For 9 crystals of four elements, we calculated the minimum direct gaps with G0W0@PBE in ABINIT, and the results are collected below. The crystal structures were relaxed beforehand with PBE. Unlike the other columns, the mean atomic mass comes straight from the formula rather than from the calculations.

| crystal | structure | minimum direct gap (eV) | mean atomic mass (u) |
|---|---|---|---|
| NaLaAsI | P4/mmm | 0.263 | 90.9 |
| AlGaInP3 | P3m1 | 1.637 | 50.7 |
| La2AsClF2 | P4mm | 0.827 | 71.0 |
| CsNaHI | P4mm | 5.440 | 71.0 |
| MgZnSeS | Pmm2 | 3.104 | 50.2 |
| K2Ca2SbAs | P4mm | 1.956 | 59.2 |
| AlSb2AsP2 | P3m1 | 1.430 | 67.9 |
| NaLaPI | P4/mmm | 0.429 | 79.9 |
| KLiHI | P4mm | 5.802 | 43.5 |

A higher mean atomic mass tends to go with a smaller minimum direct gap, although not in every case. One exception is CsNaHI against AlGaInP3: CsNaHI has the higher mean atomic mass (71.0 u against 50.7 u), yet its minimum direct gap is larger, at 5.440 eV compared with 1.637 eV. Averaged over the 3 entries that contain lanthanum, the minimum direct gap comes to 0.506 eV, against 3.228 eV for the remaining crystals.